**Calculated volume per atom and density for crystals of space group I4/mmm**

The following table gives the volume per atom and density of 10 crystals of space group I4/mmm. The values are results of PBE calculations carried out in the unnamed plane-wave code. The mean atomic mass is fixed by the composition and is not an outcome of the calculations.

| crystal | volume per atom (Å³) | mean atomic mass (u) | density (g/cm³) |
|---|---|---|---|
| Mg3B2 | 18.08 | 19 | 1.74 |
| Pd2Ru | 14.95 | 105 | 11.62 |
| ScAl3N4 | 9.34 | 23 | 4.04 |
| Ti3H2 | 11.50 | 29 | 4.21 |
| Pt2I | 19.20 | 172 | 14.91 |
| La5O | 39.88 | 118 | 4.93 |
| TaC5 | 9.15 | 40 | 7.29 |
| CaCu3C2 | 16.73 | 42 | 4.21 |
| InTe4 | 42.83 | 125 | 4.85 |
| SrI3 | 38.12 | 117 | 5.10 |

The highest density belongs to Pt2I (14.91 g/cm³) and the lowest to Mg3B2 (1.74 g/cm³). The mean atomic mass and the density broadly go together: crystals whose mean atomic mass is higher mostly have a higher density.

InTe4 and Pd2Ru do not fit the pattern. With 125 u, InTe4 has a higher mean atomic mass than Pd2Ru with 105 u, yet the density of InTe4 (4.85 g/cm³) is lower than that of Pd2Ru (11.62 g/cm³). The lower density of InTe4 compared with Pd2Ru, despite its heavier atoms, is explained by the volume per atom: 42.83 Å³ for InTe4 against 14.95 Å³ for Pd2Ru.